For 10 crystals with the Heusler structure, the table gives the lattice parameter a, elastic constant C44 and elastic constant C11 as calculated with PBE. The calculations were run in VASP.

| crystal | a (Å) | C44 (GPa) | C11 (GPa) |
|---|---|---|---|
| Li2AgSn | 6.5288 | 40.85 | 47.7 |
| PrMg2Cd | 7.3316 | 21.92 | 54.1 |
| LiGa2Ag | 6.4518 | 32.67 | 54.2 |
| LiMg2Ag | 6.6793 | 42.47 | 61.6 |
| LiAg2Sn | 6.6843 | 39.09 | 67.0 |
| TiAl2Ag | 6.4106 | 43.48 | 101.4 |
| MnRh2Sn | 6.2934 | 96.50 | 179.8 |
| FeRu2Pb | 6.3129 | 82.82 | 254.6 |
| Ti2NbPt | 6.3565 | 57.93 | 279.0 |
| LiRu2W | 6.0391 | 88.92 | 342.3 |

The smallest lattice parameter a belongs to LiRu2W, at 6.0391 Å. The largest belongs to PrMg2Cd, at 7.3316 Å. As a rule, a higher elastic constant C44 goes with a smaller lattice parameter a in this table, with some exceptions. This does not hold for LiMg2Ag and LiGa2Ag. Although LiMg2Ag has a higher elastic constant C44, 42.47 GPa against 32.67 GPa, its lattice parameter a of 6.6793 Å is larger than the 6.4518 Å of LiGa2Ag.